**Properties of films with (10-10) faces: minimum direct gap, electron affinity and ionisation energy**

Calculated values of minimum direct gap, electron affinity and ionisation energy are given below for 15 films with (10-10) faces. All calculations were performed with HSE06@PBE in GPAW 26.7.0. The calculations were performed on structures relaxed in advance with LDA.

```json
[
  {"crystal": "Cs2ZrF6(10-10)", "crystal structure": "P-3m1", "film": "10.7 Å", "minimum direct gap (eV)": 8.49, "electron affinity (eV)": 0.5, "ionisation energy (eV)": 9.029},
  {"crystal": "K2BrCl(10-10)", "crystal structure": "R-3m", "film": "5.1 Å", "minimum direct gap (eV)": 4.98, "electron affinity (eV)": 1.3, "ionisation energy (eV)": 6.303},
  {"crystal": "SiC(10-10)", "crystal structure": "wurtzite", "film": "5.3 Å, H-capped", "minimum direct gap (eV)": 4.65, "electron affinity (eV)": 1.3, "ionisation energy (eV)": 5.703},
  {"crystal": "MgS(10-10)", "crystal structure": "P6_3mc", "film": "6.9 Å", "minimum direct gap (eV)": 4.24, "electron affinity (eV)": 2.7, "ionisation energy (eV)": 6.912},
  {"crystal": "AlN(10-10)", "crystal structure": "wurtzite", "film": "5.4 Å", "minimum direct gap (eV)": 3.92, "electron affinity (eV)": 2.7, "ionisation energy (eV)": 6.542},
  {"crystal": "AlP(10-10)", "crystal structure": "wurtzite", "film": "6.6 Å", "minimum direct gap (eV)": 2.97, "electron affinity (eV)": 3.6, "ionisation energy (eV)": 6.222},
  {"crystal": "GaInO3(10-10)", "crystal structure": "P6_3/mmc", "film": "11.4 Å", "minimum direct gap (eV)": 2.86, "electron affinity (eV)": 4.4, "ionisation energy (eV)": 7.197},
  {"crystal": "GaAs(10-10)", "crystal structure": "wurtzite", "film": "3.4 Å", "minimum direct gap (eV)": 2.66, "electron affinity (eV)": 3.1, "ionisation energy (eV)": 5.661},
  {"crystal": "GaP(10-10)", "crystal structure": "wurtzite", "film": "9.9 Å", "minimum direct gap (eV)": 2.23, "electron affinity (eV)": 3.5, "ionisation energy (eV)": 5.622},
  {"crystal": "ZnS(10-10)", "crystal structure": "P6_3mc", "film": "7.5 Å", "minimum direct gap (eV)": 2.20, "electron affinity (eV)": 3.6, "ionisation energy (eV)": 5.795},
  {"crystal": "InP(10-10)", "crystal structure": "wurtzite", "film": "7.1 Å", "minimum direct gap (eV)": 1.93, "electron affinity (eV)": 3.6, "ionisation energy (eV)": 5.524},
  {"crystal": "CdTe(10-10)", "crystal structure": "wurtzite", "film": "15.7 Å", "minimum direct gap (eV)": 1.93, "electron affinity (eV)": 3.7, "ionisation energy (eV)": 5.594},
  {"crystal": "SiGe3(10-10)", "crystal structure": "P6_3mc", "film": "13.6 Å, H-capped", "minimum direct gap (eV)": 1.34, "electron affinity (eV)": 3.4, "ionisation energy (eV)": 4.678},
  {"crystal": "CdO(10-10)", "crystal structure": "–", "film": "12 Å, Cd at the surface", "minimum direct gap (eV)": 1.05, "electron affinity (eV)": 5.6, "ionisation energy (eV)": 6.640},
  {"crystal": "B6AsP2N3(10-10)", "crystal structure": "P31m", "film": "13.0 Å", "minimum direct gap (eV)": 0.69, "electron affinity (eV)": 3.6, "ionisation energy (eV)": 4.304}
]
```

At the top of the range in ionisation energy stands Cs2ZrF6(10-10) with 9.029 eV. At the bottom stands B6AsP2N3(10-10) with 4.304 eV. Crystals with a larger minimum direct gap mostly have a higher ionisation energy as well. Not all crystals follow this pattern. For GaAs(10-10), the minimum direct gap is 2.66 eV and thus larger than the 1.05 eV of CdO(10-10), while the ionisation energy of GaAs(10-10) (5.661 eV) is lower than that of CdO(10-10) (6.640 eV). A second departure is seen between K2BrCl(10-10) and GaInO3(10-10). The minimum direct gap is larger for K2BrCl(10-10) (4.98 eV) than for GaInO3(10-10) (2.86 eV), whereas the ionisation energy is lower for K2BrCl(10-10) (6.303 eV) than for GaInO3(10-10) (7.197 eV).